### Computed minimum direct gap and ionisation energy for films with (11-20) faces

For 10 films with (11-20) faces, the minimum direct gap and ionisation energy were calculated in SIESTA with LDA, and the table collects the results. The geometries used here came from an earlier relaxation with PBEsol.

```
crystal          crystal structure             film  minimum direct gap (eV)  ionisation energy (eV)
LiNbO3(11-20)                  R3c            7.7 Å                      2.6                    7.35
ZnCdSeS(11-20)                P3m1            8.0 Å                      2.0                    6.00
Zn2SeS(11-20)                  R3m            7.8 Å                      2.5                    6.00
Mg2TeS(11-20)                 P3m1            8.6 Å                      2.6                    5.87
AlGa2N3(11-20)                P3m1            4.7 Å                      1.5                    5.64
Zn4CdTe5(11-20)                R3m            4.3 Å                      2.5                    5.53
SiGe(11-20)               wurtzite  5.9 Å, H-capped                      2.5                    5.19
AlGaAsN(11-20)                P3m1            5.3 Å                      1.2                    5.15
ScGaN2(11-20)                  R3m            9.9 Å                      1.8                    4.32
CaAlAs(11-20)                 P3m1            7.9 Å                      0.6                    3.25
```

Across the table, the 3 crystals that contain aluminium had a mean minimum direct gap of 1.1 eV, and the others one of 2.4 eV. Where the minimum direct gap was larger, the ionisation energy was usually higher too. This did not hold for Zn4CdTe5(11-20) and ZnCdSeS(11-20). Zn4CdTe5(11-20) had a larger minimum direct gap (2.5 eV, against 2.0 eV for ZnCdSeS(11-20)), and yet its ionisation energy was lower: 5.53 eV against 6.00 eV. SiGe(11-20) and AlGa2N3(11-20) likewise departed from the tendency. With 2.5 eV, SiGe(11-20) had a larger minimum direct gap than AlGa2N3(11-20), which had 1.5 eV, but the ionisation energy of SiGe(11-20) (5.19 eV) was lower than that of AlGa2N3(11-20) (5.64 eV).